The table below lists the mean nearest-neighbour distance, minimum optical phonon frequency and shear modulus of 7 crystals of space group Immm, calculated with MACE-MPA-0 in MACE.

<table>
<tr><th>crystal</th><th>mean nearest-neighbour distance (Å)</th><th>min. optical phonon at Γ (cm⁻¹)</th><th>shear modulus (GPa)</th></tr>
<tr><td>Al2InFe3Co6</td><td>2.451</td><td>99</td><td>88.63</td></tr>
<tr><td>Zr2MoN3</td><td>2.248</td><td>-92</td><td>80.35</td></tr>
<tr><td>Ti3CN2</td><td>2.123</td><td>197</td><td>206.05</td></tr>
<tr><td>Zn2BeSe3</td><td>2.543</td><td>-285</td><td>42.39</td></tr>
<tr><td>Sc2AlN3</td><td>2.135</td><td>108</td><td>143.36</td></tr>
<tr><td>In3Au</td><td>2.974</td><td>24</td><td>5.47</td></tr>
<tr><td>HfV3O8</td><td>1.944</td><td>-114</td><td>90.29</td></tr>
</table>

- There is a general trend for the shear modulus to fall as the mean nearest-neighbour distance rises, although it does not hold for every crystal.
- The trend has exceptions. Al2InFe3Co6 has a larger mean nearest-neighbour distance than Zr2MoN3 (2.451 Å against 2.248 Å), yet its shear modulus, 88.63 GPa, is higher than that of Zr2MoN3, 80.35 GPa.
- If we split the table into crystals that contain nitrogen and those that do not, the 3 in the first group have a mean shear modulus of 143.25 GPa and the rest a mean of 56.70 GPa.

The phonon frequencies below include negative numbers. These are the usual way of writing imaginary frequencies, and their presence means that this form of the structure is not stable.